Using Quantum ESPRESSO 7.5 with LDA+U, the density and mean nearest-neighbour distance were calculated for 7 crystals that contain titanium. The table below shows what came out.

```
crystal             density (g/cm³)  mean nearest-neighbour distance (Å)
Ba2HfTiO6 (Fm-3m)             7.534                                 2.16
Ba2TiSnO6 (Fm-3m)             6.861                                 2.15
HfTi3O8 (Immm)                5.791                                 1.96
Sr2ZrTiO6 (Fm-3m)             5.407                                 2.12
BaCaZrTiO6 (F-43m)            5.365                                 2.13
ZrHfTi6O16 (Pmmm)             5.214                                 1.96
TiO2 (P4_2/mnm)               4.341                                 1.94
```

The mean nearest-neighbour distance and the density tend to go together here. In most cases, a crystal whose mean nearest-neighbour distance is larger also has a density that is higher, although there can be exceptions. One exception is given by BaCaZrTiO6 and HfTi3O8, with values of mean nearest-neighbour distance of 2.13 Å and 1.96 Å and values of density of 5.365 g/cm³ and 5.791 g/cm³. Here the crystal with the larger mean nearest-neighbour distance, BaCaZrTiO6, has the lower density. The crystal with the largest mean nearest-neighbour distance is Ba2HfTiO6 (2.16 Å), and the one with the smallest mean nearest-neighbour distance is TiO2 (1.94 Å).